We calculated the minimum direct gap, mean nearest-neighbour distance and density of 11 crystals that contain aluminium with PBEsol, using VASP, and the results are listed below.

| crystal | structure | minimum direct gap (eV) | mean nearest-neighbour distance (Å) | density (g/cm³) |
|---|---|---|---|---|
| Al2Si2O7 | C2/c | 5.1 | 1.651 | 3.161 |
| TaAlO4 | I4_1/amd | 3.9 | 1.781 | 7.099 |
| LiScNbAlO6 | Pm | 3.9 | 1.882 | 3.653 |
| GaAl3N4 | Pmn2_1 | 3.3 | 1.896 | 4.015 |
| LiAlAs2O7 | C2 | 3.3 | 1.738 | 4.093 |
| Al3Ga5N8 | P1 | 2.7 | 1.909 | 5.099 |
| Sc3Al3Ga2N8 | Cmm2 | 2.6 | 1.957 | 4.025 |
| Al5AsP4 | Cm | 1.7 | 2.375 | 2.647 |
| Al4Ga3As5P2 | Cm | 1.5 | 2.411 | 4.051 |
| Al5AsP3N | Imm2 | 1.2 | 2.257 | 2.872 |
| YScAl2N4 | Pmmm | 0.6 | 2.177 | 4.638 |

On the whole, a larger mean nearest-neighbour distance goes with a smaller minimum direct gap in this table. Expect some exceptions. Not every pair follows this. For LiScNbAlO6 the mean nearest-neighbour distance is 1.882 Å and the minimum direct gap is 3.9 eV. For LiAlAs2O7 they are 1.738 Å and 3.3 eV. So the larger mean nearest-neighbour distance here comes with the larger minimum direct gap. Al4Ga3As5P2 comes out on top in mean nearest-neighbour distance, at 2.411 Å, while Al2Si2O7 sits at the bottom with 1.651 Å.